Listed below are the maximum atomic spin moment and distance to the site's neighbours of 8 point defects in crystals that contain silicon, as calculated with PBE using GPAW 26.7.0.

```
crystal     crystal structure                      defect  max. spin moment of an atom (μB)  mean distance to neighbours (Å)
SiGeS4                    I-4  Ga-doped, cell of 30 atoms                               0.1                            2.315
TiPtSi           half-Heusler                      25% Mn                               3.4                            2.565
Hf2SiGeO8                 I-4  In-doped, cell of 24 atoms                               0.1                            2.296
Ni2SiO4                spinel  Bi-doped, cell of 28 atoms                               1.6                            2.315
HfTi2Si3C6               P31m                     5.56% B                               0.2                            2.081
Si3N4                   I-43d                    16.7% Al                               0.1                            1.853
Si2Ge3SnN8                 Pm   V-doped, cell of 28 atoms                               0.9                            1.874
SiGe              zinc blende  Mn-doped, cell of 54 atoms                               3.2                            2.440
```

The distance to the site's neighbours is largest for TiPtSi with 25% Mn (2.565 Å) and smallest for Si3N4 with 16.7% Al (1.853 Å). The distances to the site's neighbours and maximum atomic spin moments in the table are broadly correlated: crystals with a larger distance to the site's neighbours mostly show a larger maximum atomic spin moment. An exception to this trend is Ga-doped SiGeS4: its distance to the site's neighbours is larger than that of V-doped Si2Ge3SnN8 (2.315 Å vs 1.874 Å), yet its maximum atomic spin moment is smaller (0.1 μB vs 0.9 μB). For In-doped Hf2SiGeO8 and Bi-doped Ni2SiO4, nearly identical distances to the site's neighbours (2.296 Å vs 2.315 Å) are accompanied by distinctly different maximum atomic spin moments (0.1 μB vs 1.6 μB).